The rows hold 7 crystals of space group P-3m1 that contain silicon. Their volume per atom, lattice parameter c and density are calculated values, obtained with revPBE in SIESTA 5.4.2. The mean atomic masses need no calculation. The formulas fix them.

| crystal | mean atomic mass (u) | volume per atom (Å³) | c (Å) | density (g/cm³) |
|---|---|---|---|---|
| Ni7IrSi4 | 59.62 | 11.61 | 10.236 | 8.5 |
| Si2Sn | 58.29 | 25.57 | 10.467 | 3.8 |
| Ni7RuSi4 | 52.02 | 11.56 | 10.233 | 7.5 |
| CoNi7Si4 | 48.51 | 11.24 | 10.043 | 7.2 |
| Si2Ge | 42.93 | 22.17 | 9.740 | 3.2 |
| CoNi2Si6 | 38.31 | 13.40 | 9.406 | 4.7 |
| Si2C | 22.73 | 15.75 | 8.567 | 2.4 |

- Sort the rows by density, and the volume per atom mostly falls.
- Compare Ni7IrSi4 with CoNi7Si4. The density is 8.5 g/cm³ for Ni7IrSi4 and 7.2 g/cm³ for CoNi7Si4. The volume per atom is 11.61 Å³ and 11.24 Å³. So Ni7IrSi4 has the higher density and yet the larger volume per atom.
- Ni7IrSi4 is denser than CoNi7Si4, although its volume per atom is larger. The reason is atomic mass: 59.62 u on average, against 48.51 u. Density is mean atomic mass over volume per atom, so this explains it fully.
- The largest volume per atom belongs to Si2Sn (25.57 Å³), and the smallest volume per atom to CoNi7Si4 (11.24 Å³).